Crystals that contain sulfur: effective hole mass, effective electron mass and band gap

Below are effective hole mass, effective electron mass and band gap of 12 crystals that contain sulfur, calculated with PBEsol+D3 using GPAW. Before these calculations, all structures had been relaxed with PBE+D3(BJ). Unlike the other columns, the mean atomic mass needs no calculation beyond the formula.

```
crystal           hole mass (mₑ)  electron mass (mₑ)  band gap (eV)  mean atomic mass (u)
Al8Se5S3 (P3m1)              0.5                0.64          1.112                 44.18
Ga3SeS2 (C2/m)               0.3                0.15          1.122                 58.71
Al4Se3S (P3m1)               0.4                0.70          1.141                 47.11
In2SeS (P-6m2)               0.1                0.08          0.343                 85.17
In2SeS (P-3m1)               0.1                0.08          0.417                 85.17
Ga4Te2SeS (P3m1)             0.3                0.14          0.415                 80.64
Al4Te2SeS (P3m1)             0.4                0.43          0.799                 59.27
GeS2 (P4_2/nmc)              1.2                0.20          0.979                 45.58
GaIn3S4 (P3m1)               0.3                0.14          0.673                 67.80
Al2SeS (P-6m2)               0.5                0.78          1.171                 41.25
GaInS2 (R3m)                 0.3                0.15          0.837                 62.17
GaS (P6_3/mmc)               0.4                0.54          1.430                 50.89
```

- Crystals with a higher mean atomic mass mostly have a smaller effective electron mass.
- GaS and GeS2 go against this: GaS has the higher mean atomic mass of the two (50.89 u against 45.58 u), yet its effective electron mass is larger, 0.54 mₑ against 0.20 mₑ.
- The mean effective electron mass is 0.64 mₑ among the 4 crystals that contain aluminium and 0.18 mₑ among the others.

Band gaps calculated with PBEsol+D3 are usually smaller than measured ones.